For 10 point defects in crystals that contain yttrium, the maximum shift of a host atom and outward shift of the neighbours were calculated with MACE-MPA-0, using MACE. The results are given in the following table.

```
crystal	crystal structure	defect	max. shift of a host atom (Å)	mean outward shift of neighbours (Å)
YNi2Si2	I4/mmm	Si vacancy, cell of 24 atoms	0.04	0.0
YSc2In2N5	R3m	Y-on-Sc antisite (site 2 of 2), cell of 30 atoms	0.08	0.1
RbYS2	R-3m	Rb vacancy, cell of 27 atoms	0.10	0.0
LaYAl2O6	R32	La-on-Y antisite, cell of 40 atoms	0.11	0.1
SrYPb6	Fm-3m	Sr vacancy, cell of 31 atoms	0.11	-0.1
CsYO2	P6_3/mmc	O vacancy, cell of 31 atoms	0.15	0.1
Y2TaNbO8	C2	O vacancy (site 4 of 4), cell of 23 atoms	0.16	0.2
Y2Al3N5	R-3m	Al vacancy (site 1 of 2), cell of 39 atoms	0.23	0.2
PaYO4	I4_1/amd	Pa vacancy, cell of 23 atoms	0.23	0.2
LaYNb2O8	C2	Nb vacancy (site 1 of 2), cell of 23 atoms	0.80	0.4
```

- In most cases, a larger maximum shift of a host atom was accompanied by a larger outward shift of the neighbours.
- A comparison of the Sr vacancy in SrYPb6 and the Y-on-Sc antisite in YSc2In2N5 gave a contrary result: the Sr vacancy in SrYPb6 had a larger maximum shift of a host atom (0.11 Å, against 0.08 Å for the Y-on-Sc antisite in YSc2In2N5), but its outward shift of the neighbours was smaller (-0.1 Å, against 0.1 Å).
- The maximum shift of a host atom ranged from 0.04 Å for the Si vacancy in YNi2Si2 to 0.80 Å for the Nb vacancy in LaYNb2O8.